Below are minimum direct gap and ionisation energy of 8 films that contain chlorine. All values were calculated with SCAN in VASP. Before these calculations, each structure was relaxed with PBEsol.

\begin{tabular}{lrrrr}
\hline
crystal & crystal structure & film & minimum direct gap (eV) & ionisation energy (eV) \\
\hline
Mg3H2Cl4(100) & – & 7 Å, Cl at the surface & 5.05 & 7.784 \\
Na4H2ICl(11-20) & – & 7 Å, I at the surface & 4.01 & 5.546 \\
Mg2AsCl(11-20) & R3m & 8.7 Å & 1.34 & 5.484 \\
NaCl(001) & rock salt & 8.4 Å & 5.89 & 7.059 \\
Mg3H2I2Cl2(100) & – & 7 Å, I at the surface & 2.87 & 5.900 \\
RbGeCl3(100) & P2\_1/m & 21.9 Å & 4.08 & 6.071 \\
LiInAsCl(11-20) & R3m & 8.4 Å & 1.89 & 5.404 \\
Na2HCl(11-20) & – & 7 Å, Cl at the surface & 3.94 & 5.044 \\
\hline
\end{tabular}

- A higher ionisation energy is mostly found in crystals whose minimum direct gap is larger.
- The trend fails for Na2HCl(11-20) against Mg2AsCl(11-20). Minimum direct gap: 3.94 eV and 1.34 eV. Ionisation energy: 5.044 eV and 5.484 eV. So Na2HCl(11-20) has the larger minimum direct gap, yet its ionisation energy is lower.
- Mg3H2Cl4(100) has the highest ionisation energy in the table, 7.784 eV, and Na2HCl(11-20) the lowest, 5.044 eV.